### A table of density, minimum optical phonon frequency and electronic permittivity for crystals that contain calcium

The values in the table below are the density, minimum optical phonon frequency and electronic permittivity of 7 crystals that contain calcium, calculated with PBE using VASP 6.6.1.

| crystal | density (g/cm³) | min. optical phonon at Γ (cm⁻¹) | electronic relative permittivity |
|---|---|---|---|
| Ca2TiPbO6 (Fm-3m) | 5.34 | −233 | 5.59 |
| SrCaTi2O6 (Amm2) | 4.41 | 77 | 5.44 |
| BaCaZr2O6 (P4/mmm) | 5.16 | −141 | 4.76 |
| BaCaSn2O6 (P4/mmm) | 6.04 | −125 | 4.63 |
| Ca2ZrHfO6 (P4mm) | 5.19 | 40 | 4.20 |
| CaMoO4 (I4_1/a) | 4.10 | 111 | 3.88 |
| CaHClO (P6_3mc) | 2.34 | 56 | 2.86 |

BaCaSn2O6 comes out with the highest density in the table (6.04 g/cm³), and CaHClO with the lowest density (2.34 g/cm³). The density and the minimum optical phonon frequency broadly run against each other here, so that a higher density usually comes with a lower minimum optical phonon frequency. SrCaTi2O6 and CaHClO go against the trend. With a density of 4.41 g/cm³, SrCaTi2O6 lies above CaHClO at 2.34 g/cm³, while its minimum optical phonon frequency is higher, at 77 cm⁻¹ against 56 cm⁻¹. Although the density of BaCaZr2O6 (5.16 g/cm³) is close to that of Ca2ZrHfO6 (5.19 g/cm³), the two crystals are quite far apart in minimum optical phonon frequency, with −141 cm⁻¹ against 40 cm⁻¹. With PBE, volumes usually come out slightly larger than measured, which makes the densities slightly too low. In the phonon table, any negative frequency should be read as an imaginary one. Where one appears, the structure is not stable in this form.